### Properties of crystals of space group I4/mmm that contain boron: Debye temperature, formation energy, volume per atom and elastic constant C12

In the following table, 6 crystals of space group I4/mmm that contain boron are compared by their Debye temperature, formation energy, volume per atom and elastic constant C12, as calculated with PET-OMat-S in UPET 0.3.1.

```
crystal   elastic Debye temperature (K)  formation energy (eV/atom)  volume per atom (Å³)  C12 (GPa)
BaZn2B2                           339.5                        0.41                17.397       −6.7
BaGa2B2                           340.9                        0.28                17.566       38.0
BaPt2B2                           292.3                       −0.34                18.214       99.3
LaMo2B2                           375.1                       −0.10                15.990      123.6
YAg2B2C                           278.1                       −0.06                13.819      146.6
LuFe2B2C                          478.4                       −0.41                10.762      160.7
```

Of the crystals listed, LuFe2B2C has the highest elastic constant C12, at 160.7 GPa, and BaZn2B2 has the lowest, at −6.7 GPa. A higher elastic constant C12 tends to go with a smaller volume per atom, although the relation is not strict. Against this tendency, the volume per atom of BaPt2B2 is larger than that of BaZn2B2, 18.214 Å³ as opposed to 17.397 Å³, even though BaPt2B2 has the higher elastic constant C12 of the two (99.3 GPa as opposed to −6.7 GPa). The 3 crystals that contain barium have a mean elastic constant C12 of 43.5 GPa, compared with 143.6 GPa for the rest.